For this table we took 11 films with (10-11) faces and ran PBE calculations in VASP to get their work function and density of states near the Fermi level.

| crystal | crystal structure | film | work function (eV) | DOS within 0.2 eV of the Fermi level (states/eV per atom) |
|---|---|---|---|---|
| InSb(10-11) | – | 12 Å, Sb at the surface | 4.5 | 0.483 |
| AgAu(10-11) | R-3m | 7.5 Å | 4.8 | 0.307 |
| Ge(10-11) | P6_3/mmc | 9.3 Å | 4.3 | 0.411 |
| Al3Cu2(10-11) | P-3m1 | 8.8 Å | 4.2 | 0.387 |
| In2Ag(10-11) | P-3m1 | 5.4 Å | 4.0 | 0.522 |
| Mg5Cd(10-11) | – | 11 Å, Cd at the surface | 3.8 | 0.437 |
| NaIn2(10-11) | P6/mmm | 5.5 Å | 3.3 | 0.722 |
| Mg3Cd(10-11) | P6_3/mmc | 14.9 Å | 3.8 | 0.378 |
| SrAg4As2(10-11) | R-3m | 3.9 Å | 3.3 | 0.347 |
| InSn(10-11) | – | 12 Å, Sn at the surface | 4.1 | 0.462 |
| Ni6MoSi6(10-11) | P6/mmm | 7.4 Å | 4.9 | 0.622 |

Here density of states near the Fermi level did not follow work function in either direction in any clear way.